**Calculated mean nearest-neighbour distance, formation energy and density of crystals of space group P-3m1**

The table below lists the mean nearest-neighbour distance, formation energy and density of 14 crystals of space group P-3m1, calculated with rVV10 in the unnamed plane-wave code.

| crystal | mean nearest-neighbour distance (Å) | formation energy (eV/atom) | density (g/cm³) |
|---|---|---|---|
| MoSn3Se8 | 2.7279 | −0.26 | 5.856 |
| Ga2Pb2Te5 | 3.0661 | −0.21 | 6.981 |
| HfSn4S10 | 2.6116 | −0.74 | 4.599 |
| TiSe2 | 2.5831 | −1.08 | 5.078 |
| MoTeSe | 2.6422 | −0.36 | 7.007 |
| Ti2CCl2 | 2.3123 | −1.51 | 3.765 |
| Ga2Fe2Te5 | 2.7124 | 0.00 | 5.932 |
| Y2O3 | 2.2881 | −3.74 | 5.402 |
| LiHgB2C2 | 1.9236 | −0.03 | 6.463 |
| TaSn4S10 | 2.5943 | −0.60 | 4.726 |
| PtSn3Se8 | 2.7318 | −0.31 | 6.410 |
| Sc2Ge2Se3S2 | 2.7151 | −1.10 | 4.293 |
| Hf3MoS8 | 2.5394 | −1.40 | 5.684 |
| TaNbS4 | 2.5020 | −1.16 | 5.625 |

The highest formation energy in the table belongs to Ga2Fe2Te5 (0.00 eV/atom), the lowest to Y2O3 (−3.74 eV/atom). The density and the formation energy tend to rise together: where the density is higher, the formation energy is mostly higher too. The trend does not hold for MoTeSe and Ga2Fe2Te5. Although the density of MoTeSe is higher, at 7.007 g/cm³ compared with 5.932 g/cm³, its formation energy is lower: −0.36 eV/atom against 0.00 eV/atom. Y2O3 and Sc2Ge2Se3S2 form a further exception: the higher density belongs to Y2O3 (5.402 g/cm³ compared with 4.293 g/cm³), yet its formation energy is lower (−3.74 eV/atom compared with −1.10 eV/atom). Of the crystals in the table, 3 contain tellurium. Their mean formation energy is −0.19 eV/atom, against −1.08 eV/atom for the others.